We ran r2SCAN+D3(BJ) calculations in the unnamed code for 13 sheets that contain sulfur. The table gives the resulting effective hole mass and band gap for each of them.

```
crystal             form  hole mass (mₑ)  band gap (eV)
NbReMoS6        3 layers            1.06            0.7
SiSeS           2 layers            0.40            0.8
Mo3TeSeS4       2 layers            1.53            1.0
Sn3Se5S         4 layers            0.41            1.0
Mo2SeS3         2 layers            1.19            1.0
Sn4Se5S3    single layer            0.43            1.2
W2MoSeS5        2 layers            1.02            1.3
WS2             3 layers            0.75            1.3
WMoSe3S     single layer            0.51            1.6
Pt2Sn3S10       2 layers            1.31            1.7
Th2SeS5         2 layers            0.80            1.9
Hg3AsSe3SI  single layer            0.53            2.2
GaInS2      single layer            3.45            2.4
```

At the top of the range, the band gap of GaInS2 is largest, at 2.4 eV. At the bottom sits NbReMoS6, with 0.7 eV. The effective hole mass does not follow the band gap in any obvious way here.